### Calculated formation energy and density for crystals that contain aluminium

The table below lists formation energy and density for 10 crystals that contain aluminium, calculated with PBEsol in VASP.

```
crystal        structure  formation energy (eV/atom)  density (g/cm³)
LaAl2BiO6         P4/mmm                      −2.804             7.76
Al4CoPt           P4/mmm                      −0.527             6.27
AlGa3In2As3P3         Cm                      −0.303             4.71
Al2CuAg2          I4/mmm                      −0.132             7.46
GaAlSb2            F-43m                      −0.111             4.88
AlGa3Bi2SbP           Cm                      −0.058             6.06
ZnAlCu12Bi2        P-6m2                       0.087             9.63
AlW                 P3m1                       0.141            11.23
AlB4Sb4N             R3m                       0.179             5.68
AlB2Sb3             P3m1                       0.374             5.40
```

Formation energy does not follow density in any clear way across this table. Mean formation energy is −0.925 eV/atom for the 3 crystals that contain bismuth and −0.054 eV/atom for the rest. Of all entries, AlB2Sb3 shows the highest formation energy and LaAl2BiO6 the lowest: 0.374 eV/atom against −2.804 eV/atom.